Crystals of two elements: bulk modulus, minimum direct gap and mean nearest-neighbour distance

Below are 6 crystals of two elements. We calculated their bulk modulus, minimum direct gap and mean nearest-neighbour distance with WC, using Quantum ESPRESSO. Note the difference: the mean atomic mass is not computed. It is fixed by the formula.

| crystal | bulk modulus (GPa) | mean atomic mass (u) | minimum direct gap (eV) | mean nearest-neighbour distance (Å) |
|---|---|---|---|---|
| PbSe (rock salt) | 54.74 | 143 | 0.16 | 3.0509 |
| ZnSe (zinc blende) | 66.59 | 72 | 1.19 | 2.4391 |
| GaN (rock salt) | 228.90 | 42 | 2.66 | 2.1157 |
| CsCl (rock salt) | 13.89 | 84 | 5.05 | 3.4572 |
| KCl (rock salt) | 17.19 | 37 | 5.15 | 3.1331 |
| SiO2 (P3_121) | 29.41 | 20 | 6.03 | 1.6224 |

- GaN has the highest bulk modulus in the table, with 228.90 GPa. CsCl has the lowest bulk modulus, with 13.89 GPa.
- As a rule, a higher bulk modulus comes with a smaller mean nearest-neighbour distance. There may be exceptions.
- Compare ZnSe (bulk modulus 66.59 GPa, mean nearest-neighbour distance 2.4391 Å) with SiO2 (bulk modulus 29.41 GPa, mean nearest-neighbour distance 1.6224 Å). ZnSe has the higher bulk modulus, yet the larger mean nearest-neighbour distance.